# Density of states near the Fermi level and density calculated for crystals that contain gallium

This table reports the density of states near the Fermi level and density of 6 crystals that contain gallium, calculated with rev-vdW-DF2 using VASP. Mean atomic masses were obtained from the formulas and are not outputs of the calculations.

| crystal | structure | DOS within 0.2 eV of the Fermi level (states/eV per atom) | density (g/cm³) | mean atomic mass (u) |
|---|---|---|---|---|
| GaCCl | P-3m1 | 0.1 | 4.2 | 39.06 |
| Ga2SbF | P-6m2 | 0.2 | 4.7 | 70.05 |
| Ga4C | P-43m | 0.3 | 5.9 | 58.18 |
| LuAl2GaO6 | P4/mmm | 0.4 | 6.6 | 39.47 |
| GaMo2C | P6_3/mmc | 0.6 | 8.6 | 68.41 |
| TaGa2Ni | I4/mmm | 1.2 | 10.7 | 94.77 |

Across the table, the density of states near the Fermi level ranges from 0.1 states/eV per atom for GaCCl to 1.2 states/eV per atom for TaGa2Ni. Without exception, the order of the entries by density of states near the Fermi level matches their order by density.